# Data set on crystals of space group R3m: densities of states near the Fermi level

The table below lists the densities of states near the Fermi level of 7 crystals of space group R3m, as calculated with PBE in ABINIT. Prior to these calculations, the structures had been relaxed using r2SCAN. The mean atomic mass listed for each crystal is fixed by its formula rather than computed.

```
crystal  DOS within 0.2 eV of the Fermi level (states/eV per atom)  mean atomic mass (u)
TaSiC2                                                       0.379                  58.3
NbSiC2                                                       0.462                  36.3
WSiC2                                                        0.387                  59.0
ZrAlCN                                                       0.045                  36.1
MoSiC2                                                       0.389                  37.0
HfNbCN                                                       0.338                  74.4
HfAlCN                                                       0.035                  57.9
```

For the crystals listed here, the density of states near the Fermi level and the mean atomic mass appear to be unrelated. WSiC2 and MoSiC2 have nearly the same density of states near the Fermi level (0.387 states/eV per atom and 0.389 states/eV per atom) but clearly different mean atomic masses (59.0 u and 37.0 u). Separating the 4 crystals that contain silicon from the others gives mean densities of states near the Fermi level of 0.404 states/eV per atom and 0.139 states/eV per atom, respectively. The densities of states near the Fermi level range from 0.035 states/eV per atom for HfAlCN to 0.462 states/eV per atom for NbSiC2.